The table below lists the effective hole mass and band gap of 12 crystals that contain yttrium, calculated with TPSS in VASP. All structures were first relaxed using PBEsol, and the present calculations were performed on these relaxed structures. The mean atomic mass requires no calculation of the kind reported here, since it is fixed by the chemical formula.

```
crystal,hole mass (mₑ),band gap (eV),mean atomic mass (u)
Rb2LuYMg8Sb8 (C2/m),0.2,0.4,80
Y3Sc2InN6 (Cm),0.4,0.5,46
Y3ScGaInN6 (Cm),0.4,0.9,48
Y2ScGaN4 (R-3m),0.6,0.6,44
Y3BiSe2O4 (Amm2),0.7,1.9,70
Y3Ga2InN6 (Cm),0.7,1.6,50
Y2Al3In3N8 (R-3m),0.7,1.5,45
Y2ScAlO6 (R-3),1.0,4.6,35
Y3BiSeSO4 (Amm2),1.3,2.1,65
YTaO4 (P2/c),1.9,4.1,56
Y3AlIn2N6 (P31m),2.0,0.7,51
YPO4 (P6_222),3.1,5.9,31
```

With an effective hole mass of 3.1 mₑ, YPO4 stands at the top of the set. Rb2LuYMg8Sb8 stands at the bottom, with 0.2 mₑ. In the majority of cases, the crystals of larger effective hole mass are also those of larger band gap. One departure from the trend concerns Y3AlIn2N6 and Y3BiSe2O4. With 2.0 mₑ against 0.7 mₑ, Y3AlIn2N6 has the larger effective hole mass, but its band gap (0.7 eV) is smaller than that of Y3BiSe2O4 (1.9 eV). The mean effective hole mass is 1.6 mₑ for the 5 entries that contain oxygen and 0.7 mₑ for all other entries.